Table of calculated volume per atom, elastic constant C33 and shear modulus: crystals that contain yttrium

The values in this table come from PBEsol calculations in VASP 6.6.1 and cover the volume per atom, elastic constant C33 and shear modulus of 10 crystals that contain yttrium.

| crystal | structure | volume per atom (Å³) | C33 (GPa) | shear modulus (GPa) |
|---|---|---|---|---|
| LaYSi | I4/mmm | 26.77 | 133.44 | 20.9 |
| Y3Si2I | P-3m1 | 26.21 | 76.82 | 26.4 |
| LiYSe2 | R-3m | 22.25 | 68.79 | 28.2 |
| Y3Zn2Cu | P4/mmm | 21.20 | 101.28 | 34.2 |
| Y2GaAg | P4/mmm | 22.44 | 108.96 | 34.4 |
| YSbO4 | I4_1/amd | 14.59 | 283.82 | 45.2 |
| YGaIn2O6 | P-6m2 | 13.09 | 225.51 | 48.0 |
| CaYPS | P4/mmm | 22.16 | 170.92 | 53.1 |
| Y2AlN3 | P-3m1 | 12.29 | 378.75 | 97.2 |
| YCo2Si2 | I4/mmm | 14.21 | 253.32 | 101.2 |

- The table shows a tendency for the shear modulus to decrease as the volume per atom increases.
- The tendency does not hold between CaYPS and YSbO4: the volume per atom is 22.16 Å³ for CaYPS and 14.59 Å³ for YSbO4, but the shear modulus is 53.1 GPa for CaYPS and 45.2 GPa for YSbO4, so CaYPS has the higher shear modulus.
- LaYSi has the largest volume per atom in the table, at 26.77 Å³, and Y2AlN3 the smallest, at 12.29 Å³.